# Computed values of bulk modulus, minimum optical phonon frequency and mean nearest-neighbour distance for crystals of space group C2 that contain oxygen

For this report, the bulk modulus, minimum optical phonon frequency and mean nearest-neighbour distance of 13 crystals of space group C2 that contain oxygen were calculated with rigid-ion Morse using LAMMPS 22 Jul 2025, and the results are collected in the following table.

```
crystal     bulk modulus (GPa)  min. optical phonon at Γ (cm⁻¹)  mean nearest-neighbour distance (Å)
Si3GeO8                    8.9                             87.8                                1.606
Si2GeO6                   27.9                            138.1                                1.610
Si3SnO8                   10.0                             87.5                                1.621
Si2SnO6                   21.9                            101.2                                1.626
ZrSi2GeO8                  3.3                             74.5                                1.644
ZnSi2GeO7                179.3                             55.7                                1.662
ZnSi2SnO7                159.2                             35.3                                1.678
ZrTiGe4O12               111.5                            108.7                                1.741
SiSn3O8                  156.1                             72.9                                1.883
Zr6SiGeO16               245.9                             93.5                                1.923
MgZn5O6                  146.1                            131.7                                1.964
Zr6TiGeO16               224.7                             71.7                                1.965
CaZn2O3                  116.2                            101.6                                2.011
```

The two ends of the range of mean nearest-neighbour distance are CaZn2O3, with the largest mean nearest-neighbour distance of 2.011 Å, and Si3GeO8, with the smallest mean nearest-neighbour distance of 1.606 Å. In most cases, the crystals with a larger mean nearest-neighbour distance are also the ones whose bulk modulus is higher, so the two properties tend to rise together. Not all crystals fit this pattern, as the case of CaZn2O3 and ZnSi2GeO7 shows: the mean nearest-neighbour distance of CaZn2O3 is larger (2.011 Å against 1.662 Å), while its bulk modulus is lower (116.2 GPa against 179.3 GPa).